Lattice parameters a of crystals with the rock-salt structure: calculated values

For 12 crystals with the rock-salt structure, I calculated the lattice parameters a with BLYP in VASP. The results are in the table below. The mean atomic mass follows from the formula alone and was not calculated.

| crystal | a (Å) | mean atomic mass (u) |
|---|---|---|
| MgO | 4.27 | 20.2 |
| AlN | 4.09 | 20.5 |
| CaO | 4.88 | 28.0 |
| TiC | 4.38 | 29.9 |
| CoO | 4.30 | 37.5 |
| GaN | 4.33 | 41.9 |
| SrO | 5.26 | 51.8 |
| KBr | 6.83 | 59.5 |
| TaN | 4.47 | 97.5 |
| InPd | 5.63 | 110.6 |
| LaTe | 6.63 | 133.3 |
| BiTe | 6.69 | 168.3 |

Crystals with a higher mean atomic mass tend, on the whole, to have a larger lattice parameter a as well. An exception can be seen in GaN, whose mean atomic mass (41.9 u) is higher than that of CaO (28.0 u), while its lattice parameter a (4.33 Å) is smaller than that of CaO (4.88 Å). Comparing TaN with SrO gives a further counterexample: the mean atomic mass is 97.5 u for TaN and 51.8 u for SrO, whereas the lattice parameter a is 4.47 Å for TaN and 5.26 Å for SrO, so the lattice parameter a of TaN is smaller despite its higher mean atomic mass. For MgO 4.27 Å, CaO 4.88 Å, SrO 5.26 Å, in which one element is replaced by the next one down its group, the lattice parameter a rises each time. Taking separately the 3 crystals that contain nitrogen, I find a mean lattice parameter a of 4.30 Å, compared with 5.43 Å for the other crystals.